For 12 crystals that contain barium, the density and mean nearest-neighbour distance were calculated with r2SCAN using VASP 6.6.1, and the results are given below. Mean atomic masses come from the formulas, not from the calculations.

| crystal | density (g/cm³) | mean atomic mass (u) | mean nearest-neighbour distance (Å) |
|---|---|---|---|
| BaPd2 (cubic Laves) | 9.024 | 117 | 2.998 |
| BaSrO2 (P-6m2) | 5.695 | 64 | 2.637 |
| Ba3Zr2SnO9 (Cmmm) | 6.486 | 57 | 2.253 |
| Ba2TiPbO6 (P4/mmm) | 7.305 | 63 | 2.190 |
| BaCaHf2O6 (I-42m) | 7.683 | 63 | 2.185 |
| Ba2ScGaO4F2 (I4/mmm) | 5.968 | 49 | 2.178 |
| Ba2VSbN4 (P4mm) | 6.143 | 63 | 2.173 |
| Ba2GeSnO6 (P4/mmm) | 7.123 | 56 | 2.132 |
| Ba2Ca2Cu3HgO8 (P4/mmm) | 6.084 | 55 | 2.109 |
| Ba2YCu3O8 (P4/mmm) | 6.566 | 49 | 2.106 |
| BaSrMn2O6 (P-3m1) | 5.441 | 43 | 2.074 |
| BaTiB2O6 (R-3) | 4.148 | 30 | 1.574 |

Across the table, the mean nearest-neighbour distance tends to be larger in crystals whose mean atomic mass is higher. BaCaHf2O6 departs from this pattern relative to Ba3Zr2SnO9. Its mean atomic mass is higher, 63 u against 57 u, while its mean nearest-neighbour distance is smaller, 2.185 Å against 2.253 Å. The mean nearest-neighbour distance is largest for BaPd2 (2.998 Å) and smallest for BaTiB2O6 (1.574 Å).